Listed here are 9 point defects in crystals that contain oxygen together with their maximum gap near the Fermi level and maximum atomic spin moment, each obtained from a TPSS calculation in VASP 6.6.1. Before these calculations, the structures were relaxed with PBEsol.

| crystal | crystal structure | defect | max. gap near the Fermi level (eV) | max. spin moment of an atom (μB) |
|---|---|---|---|---|
| Li2NbBiO6 | R3 | Li-on-Nb antisite, cell of 40 atoms | 1.100 | 0.567 |
| SrTiO3 | cubic perovskite | 25% V | 1.351 | 0.697 |
| YAlGaInO6 | R3 | Sn-doped, cell of 40 atoms | 2.093 | 0.328 |
| Rb3As5O9 | P31m | Rb vacancy, cell of 33 atoms | 3.355 | 0.095 |
| Ba2ZrHfO6 | P4/mmm | 25% K | 3.538 | 0.077 |
| ZrHfSi2O8 | I-4m2 | Si vacancy (site 1 of 2), cell of 35 atoms | 3.662 | 0.718 |
| Sc2AlInO6 | R3 | Ti-doped, cell of 40 atoms | 3.694 | 0.830 |
| GeC3O8 | C2 | Ga-doped, cell of 24 atoms | 4.425 | 0.157 |
| HfSiO4 | F-43m | B-doped, cell of 24 atoms | 4.776 | 0.175 |

In this table, the maximum gap near the Fermi level and the maximum atomic spin moment show no clear relation to each other. Of all entries, Ba2ZrHfO6 with 25% K has the smallest maximum atomic spin moment at 0.077 μB, and Ti-doped Sc2AlInO6 the largest at 0.830 μB.